Calculated formation energy, lattice parameter b, lattice parameter a and maximum zone-centre phonon frequency without LO shift for crystals of space group P2/m that contain sulfur

Here we have 8 crystals of space group P2/m that contain sulfur, and the table gives their formation energy, lattice parameter b, lattice parameter a and maximum zone-centre phonon frequency without LO shift as we calculate them with r2SCAN+D3(BJ) in the unnamed plane-wave code.

```
crystal    formation energy (eV/atom)  b (Å)   a (Å)  max. phonon at Γ, no LO shift (cm⁻¹)
Sb4Te4SeS                       -0.20   4.17  7.2304                                   188
ZrSeS                           -1.73   3.73  6.0449                                   319
GeSeS                           -0.26   3.51  6.0378                                   360
SnSeS                           -0.51   3.74  6.1177                                   316
As4Te4SeS                       -0.05   3.92  6.7923                                   229
ZrSnS4                          -1.17   3.65  5.9027                                   338
SiSeS                           -0.55   3.38  5.8348                                   528
Bi4Te4SeS                       -0.35   4.28  7.4104                                   184
```

Bi4Te4SeS has the largest lattice parameter b in the table, 4.28 Å, and SiSeS has the smallest, 3.38 Å. Ranking by lattice parameter b and ranking by maximum zone-centre phonon frequency without LO shift give mirror-image lists, without a single exception. In the series As4Te4SeS 3.92 Å, Sb4Te4SeS 4.17 Å, Bi4Te4SeS 4.28 Å, one element moves down its group, and the lattice parameter b climbs at every step.